Computed work function and density of states near the Fermi level of films with (110) faces that contain palladium

This table covers 17 films with (110) faces that contain palladium. Their work function and density of states near the Fermi level were obtained from calculations with PBE in SIESTA 5.4.2. All structures had been relaxed with PBEsol prior to the calculations reported here.

| crystal | crystal structure | film | work function (eV) | DOS within 0.2 eV of the Fermi level (states/eV per atom) |
|---|---|---|---|---|
| NiPd(110) | – | 8 Å, Ni at the surface | 4.74 | 1.637 |
| CoNiPd2(110) | – | 8 Å, Co at the surface | 4.65 | 1.622 |
| CoNiPd(110) | I4mm | 7.3 Å | 4.57 | 1.199 |
| MnCrNiPd(110) | – | 8 Å, Cr at the surface | 4.23 | 1.071 |
| YNbPd(110) | I4mm | 9.1 Å | 2.75 | 1.070 |
| Ti2ZnPd(110) | – | 9 Å, Pd at the surface | 3.67 | 0.909 |
| Fe2PdPt(110) | Pmmm | 4.3 Å | 4.80 | 0.820 |
| TiZnPd2(110) | P4/mmm | 4.6 Å | 3.90 | 0.744 |
| TiAlPd2(110) | – | 9 Å, Ti at the surface | 3.66 | 0.741 |
| PdPt3Mo2(110) | Pmm2 | 9.0 Å | 5.03 | 0.698 |
| AlGaNiPd(110) | P4mm | 6.2 Å | 4.60 | 0.456 |
| LiPd2Bi(110) | Heusler | 9.1 Å | 3.81 | 0.449 |
| CaAlPd2(110) | – | 9 Å, Ca at the surface | 1.63 | 0.435 |
| AlPd(110) | – | 9 Å, Al at the surface | 4.57 | 0.388 |
| MgAlPd2(110) | – | 9 Å, Mg at the surface | 3.68 | 0.323 |
| NiPdSiGe(110) | Pmm2 | 4.6 Å | 4.58 | 0.294 |
| NiPdSi2(110) | P4mm | 9.1 Å | 4.68 | 0.261 |

Of all entries, the largest work function belongs to PdPt3Mo2(110) (5.03 eV) and the smallest work function to CaAlPd2(110) (1.63 eV). The table shows no clear relation between the work function and the density of states near the Fermi level. The mean work function is 4.58 eV for the 7 crystals that contain nickel and 3.75 eV for all other crystals in the table.